Scope: 15 crystals that contain zinc. Quantities: densities of states near the Fermi level. Method: WC, run in SIESTA 5.4.2. The geometries used here come from an earlier relaxation with PBE. No calculation is needed for the mean atomic mass, which follows from the formula.

| crystal | structure | DOS within 0.2 eV of the Fermi level (states/eV per atom) | mean atomic mass (u) |
|---|---|---|---|
| Zn2CdNiO4 | Amm2 | 0.30 | 45.7 |
| Mg2Zn | P-62m | 0.35 | 38.0 |
| ZnAl2GeC | P3m1 | 0.41 | 40.8 |
| ZnCuSeS | P3m1 | 0.48 | 60.0 |
| ZnCo3Si5 | P3m1 | 0.49 | 42.5 |
| Lu4MgZnPd2 | R-3m | 0.53 | 125.3 |
| Zn2CdCuO4 | Amm2 | 0.54 | 46.3 |
| Mn2ZnAu | P4/mmm | 0.56 | 93.1 |
| ScZnAuC2 | P-4m2 | 0.67 | 66.3 |
| TiZn2Ni2Au | P4mm | 0.76 | 82.2 |
| ZnNi3C | Pm-3m | 0.85 | 50.7 |
| ZnCo | NiAs type | 1.07 | 62.2 |
| LiLa2ZnIn2 | P-6m2 | 1.11 | 96.6 |
| LiLa2ZnTl2 | P-6m2 | 1.13 | 126.5 |
| LiLa2ZnGa2 | P-6m2 | 1.24 | 81.6 |

The extremes of density of states near the Fermi level are 1.24 states/eV per atom for LiLa2ZnGa2 and 0.30 states/eV per atom for Zn2CdNiO4. The mean atomic mass and the density of states near the Fermi level tend to rise together. Where the mean atomic mass is higher, the density of states near the Fermi level is mostly higher. One exception is Lu4MgZnPd2 against ZnCo: Lu4MgZnPd2 has the higher mean atomic mass (125.3 u against 62.2 u), yet its density of states near the Fermi level is lower (0.53 states/eV per atom against 1.07 states/eV per atom). Mean density of states near the Fermi level: 1.16 states/eV per atom for the 3 crystals that contain lithium, 0.58 states/eV per atom for the rest. Series with one element exchanged down a group: LiLa2ZnGa2 1.24 states/eV per atom, LiLa2ZnIn2 1.11 states/eV per atom, LiLa2ZnTl2 1.13 states/eV per atom. The density of states near the Fermi level follows no single direction.